**Comparison of maximum atomic spin moment and density of states near the Fermi level across point defects in crystals that contain cobalt**

For 7 point defects in crystals that contain cobalt, we calculated the maximum atomic spin moment and density of states near the Fermi level with PW91 in SIESTA 5.4.2, and the results are collected below. The geometries used here come from an earlier relaxation with PBE.

| crystal | crystal structure | defect | max. spin moment of an atom (μB) | DOS within 0.4 eV of the Fermi level (states/eV per atom) |
|---|---|---|---|---|
| MnCoNiPd | Pmmm | 25% Zn | 3.6 | 1.0 |
| Al4Co3Rh | Im-3m | Fe-doped, cell of 32 atoms | 3.0 | 0.5 |
| Fe3Co2Ni | P-3m1 | Pt-doped, cell of 36 atoms | 2.9 | 1.0 |
| Co2PBr | P-6m2 | 25% Fe | 2.2 | 0.9 |
| CoIr | R-3m | Co-on-Ir antisite, −1.5% biaxial strain in the (0001) plane, cell of 32 atoms | 1.7 | 1.4 |
| CoNiSi | half-Heusler | Ni-on-Co antisite, cell of 24 atoms | 1.4 | 1.2 |
| VFeCoSi | F-43m | Co-on-Fe antisite, cell of 32 atoms | 1.1 | 0.6 |

Of all the entries, MnCoNiPd with 25% Zn comes out with the largest maximum atomic spin moment (3.6 μB) and the Co-on-Fe antisite in VFeCoSi with the smallest maximum atomic spin moment (1.1 μB). Across these crystals, the density of states near the Fermi level and the maximum atomic spin moment do not appear to be related in any obvious way.